Calculations with PBEsol in VASP yield the density of states near the Fermi level and substitution energy of 10 point defects in crystals that contain carbon, which the table collects.

```
crystal    crystal structure                      defect  DOS within 0.4 eV of the Fermi level (states/eV per atom)  substitution energy (eV)
Si2GeC                   R3m  Al-doped, cell of 28 atoms                                                      0.193                    -1.522
Si3Ge4C                  R3m  Al-doped, cell of 32 atoms                                                      0.119                    -1.193
TiCrC2                  R-3m  Mo-doped, cell of 28 atoms                                                      0.515                    -0.202
HfTaCN                    Cm  Zr-doped, cell of 24 atoms                                                      0.255                     0.126
Ti3GeC2             P6_3/mmc  Nb-doped, cell of 48 atoms                                                      0.313                     0.335
VC                 rock salt  Sc-doped, cell of 32 atoms                                                      0.534                     0.349
CdCO              I2_12_12_1   N-doped, cell of 24 atoms                                                      0.153                     0.861
TiC                rock salt   W-doped, cell of 32 atoms                                                      0.199                     0.865
HfTi3C3N                 R3m   W-doped, cell of 32 atoms                                                      0.243                     1.236
Zr2Hf2CN3               P3m1  Sn-doped, cell of 32 atoms                                                      0.289                     6.306
```

With 0.534 states/eV per atom, Sc-doped VC has the highest density of states near the Fermi level of all, while the density of states near the Fermi level of Al-doped Si3Ge4C, 0.119 states/eV per atom, is the lowest in the table. The table shows no clear relation between substitution energy and density of states near the Fermi level.

The defects carry no charge, and atoms removed or added are exchanged with the pure elements.